All entries in the table come from PBEsol calculations in VASP and give the surface energy, work function and mean nearest-neighbour distance of 15 films with (10-11) faces.

```
crystal	crystal structure	film	surface energy (J/m²)	work function (eV)	mean nearest-neighbour distance (Å)
Ti3O2(10-11)	R-3c	4.2 Å	1.885	3.0	1.957
TaN(10-11)	P-62m	7.3 Å	2.729	4.2	2.034
SnP3(10-11)	R-3m	16.3 Å	0.430	4.5	2.325
Co6Ir(10-11)	R-3	12.5 Å	2.897	4.5	2.404
Ni(10-11)	hcp	5.6 Å	2.410	5.1	2.409
NiCu4(10-11)	R-3m	8.6 Å	2.039	4.7	2.439
Hf3Sb2S3(10-11)	P-62m	10.0 Å	0.615	5.1	2.575
SrAl2Si2(10-11)	P-3m1	6.5 Å	0.675	3.6	2.582
PdIr(10-11)	R-3m	4.7 Å	2.347	5.3	2.608
Pd2Pt3(10-11)	R-3m	7.1 Å	2.129	5.4	2.670
MgAl2(10-11)	P-3m1	5.1 Å	0.794	4.0	2.742
GeSb2Te2Se2(10-11)	R-3m	3.5 Å	0.422	4.8	2.745
Al4Cd(10-11)	R-3m	10.0 Å	0.884	4.1	2.751
GeSb2Te4(10-11)	R-3m	3.7 Å	0.427	4.9	2.880
Bi(10-11)	R-3m	14.8 Å	0.358	4.2	3.085
```

- The largest work function in the table belongs to Pd2Pt3(10-11) (5.4 eV), the smallest work function to Ti3O2(10-11) (3.0 eV).
- Knowing the work function of a crystal here says little about its mean nearest-neighbour distance.
- Averaged over the 3 crystals that contain aluminium, the work function is 3.9 eV, against 4.6 eV for the rest.